### Surface energy and mean nearest-neighbour distance for a set of films with (001) faces that contain copper

This entry covers 15 films with (001) faces that contain copper. Their surface energy and mean nearest-neighbour distance were calculated with PET-OMAD-S, using UPET 0.3.1.

```
crystal       crystal structure    film  surface energy (J/m²)  mean nearest-neighbour distance (Å)
Cu2Sb(001)               P4/nmm  18.5 Å                  0.499                                 2.56
Cu2S(001)              P4_32_12  10.4 Å                  0.587                                 2.22
CuS(001)                   Cmcm   5.5 Å                  0.740                                 2.17
Al2Cu(001)                 C2/m   4.5 Å                  0.840                                 2.59
Cu2AuSn(001)               Cmcm   6.6 Å                  0.924                                 2.64
Cu2AgSn(001)               Cmcm   6.6 Å                  0.929                                 2.66
CuAu4(001)                 C2/m  11.7 Å                  0.998                                 2.66
CuAsS(001)                 Pnma  10.9 Å                  1.026                                 2.21
CuP2(001)                P2_1/c   6.8 Å                  1.355                                 2.17
Cu2Pt(001)               P2_1/m  12.8 Å                  1.434                                 2.55
TiCu2(001)                 Cmcm   6.5 Å                  1.697                                 2.53
Cu(001)                     fcc   7.1 Å                  1.869                                 2.49
Cu6Ag(001)                 C2/m  11.5 Å                  2.081                                 2.49
Be3Cu(001)                 C2/m  19.3 Å                  2.170                                 2.20
TiCu(001)                P4/nmm  17.5 Å                  2.575                                 2.56
```

No clear link between surface energy and mean nearest-neighbour distance appears here.